# A comparison of elastic constant C44, Debye temperature and maximum zone-centre phonon frequency without LO shift across crystals of four elements

For 15 crystals of four elements, the elastic constant C44, Debye temperature and maximum zone-centre phonon frequency without LO shift were calculated with SevenNet-l3i5, using SevenNet, and the results are collected in the following table.

```
crystal              C44 (GPa)  elastic Debye temperature (K)  max. phonon at Γ, no LO shift (cm⁻¹)
BaSr2Hf3O9 (P-3m1)      107.66                          480.4                                   807
Al3NiPtIr (P4mm)         50.99                          224.6                                   385
AlGa4AsP4 (R3m)          32.85                          370.3                                   407
ZnIn2GeO6 (R-3)          47.79                          436.2                                   644
Cs2LiLuCl6 (R-3m)         6.01                          154.5                                   296
CoNiRuSi6 (P3m1)         34.09                          289.9                                   406
SrZrAl2O6 (P4/mmm)      122.59                          700.2                                   873
HfWCN (P3m1)            115.64                          403.4                                   751
MgZnCdSe3 (P3m1)         14.63                          216.0                                   277
ScTaFeRu (P4mm)          44.66                          281.2                                   254
Ta5AlSiC3 (R3m)         101.29                          362.3                                   588
In2CdGeO6 (P-6m2)        36.93                          311.3                                   713
ZrHfGe2O8 (I-4)          67.32                          523.1                                   747
In3AgAs2Se2 (P-4m2)      20.71                          194.4                                   205
HfZn2SiO6 (R3)           13.69                          330.3                                   672
```

The maximum zone-centre phonon frequency without LO shift and the Debye temperature rise together in most cases, though not in every pair of crystals. In2CdGeO6 departs from this tendency. Its maximum zone-centre phonon frequency without LO shift is higher than that of AlGa4AsP4 (713 cm⁻¹ against 407 cm⁻¹), yet its Debye temperature is lower (311.3 K against 370.3 K). SrZrAl2O6 stands at the upper end of the range, with a Debye temperature of 700.2 K, and Cs2LiLuCl6 at the lower end, with 154.5 K. A mean Debye temperature of 463.6 K is found for the 6 crystals that contain oxygen, as against 277.4 K for the rest of the table.